Results for point defects in crystals that contain gallium: substitution energy and change in volume per atom

This table gathers calculated values of the substitution energy and change in volume per atom for 11 point defects in crystals that contain gallium. All of them come from PBE+D3(BJ) calculations run in GPAW.

| crystal | crystal structure | defect | substitution energy (eV) | change in volume (%) |
|---|---|---|---|---|
| Al3Ga5Se8 | P3m1 | Sn-doped, cell of 48 atoms | 1.685 | 0.463 |
| GaSe | R3m | Sb-doped, −1% biaxial strain in the (0001) plane, cell of 28 atoms | 1.988 | −1.226 |
| GaInS2 | R3m | Sn-doped, cell of 28 atoms | 1.401 | 2.636 |
| GaS | P6_3/mmc | Cd-doped, −2.25% biaxial strain in the (0001) plane, cell of 32 atoms | 1.762 | −1.045 |
| Ga3Te2Se | C2/m | Fe-doped, cell of 36 atoms | 1.843 | −0.770 |
| Ga3InSe4 | P3m1 | Bi-doped, cell of 32 atoms | 2.030 | 1.186 |
| Ga4TeSe2S | P3m1 | Sb-doped, cell of 32 atoms | 0.997 | −0.764 |
| GaInSe2 | R3m | Cd-doped, cell of 28 atoms | 0.637 | 0.425 |
| Ga2TeSe | R3m | Bi-doped, −1% biaxial strain in the (0001) plane, cell of 28 atoms | 1.382 | −0.380 |
| Ga4TeSe3 | P3m1 | Zn-doped, cell of 32 atoms | 0.643 | −1.246 |
| GaIn3Te2Se2 | P3m1 | I-doped, cell of 32 atoms | 0.374 | 1.047 |

Looking at the substitution energy column, Bi-doped Ga3InSe4 stands at the top with 2.030 eV, whereas I-doped GaIn3Te2Se2, at 0.374 eV, has the lowest substitution energy of the table. The values for change in volume per atom and substitution energy appear unrelated in this table. For the 5 entries that contain tellurium, the substitution energy averages 1.048 eV, compared with 1.584 eV for all other entries. The comparison of Fe-doped Ga3Te2Se with Sb-doped Ga4TeSe2S shows that nearly equal change in volume per atom (−0.770 % against −0.764 %) can come with a clearly different substitution energy (1.843 eV against 0.997 eV).

The defect energies are for neutral defects, where atoms are exchanged with the pure elements.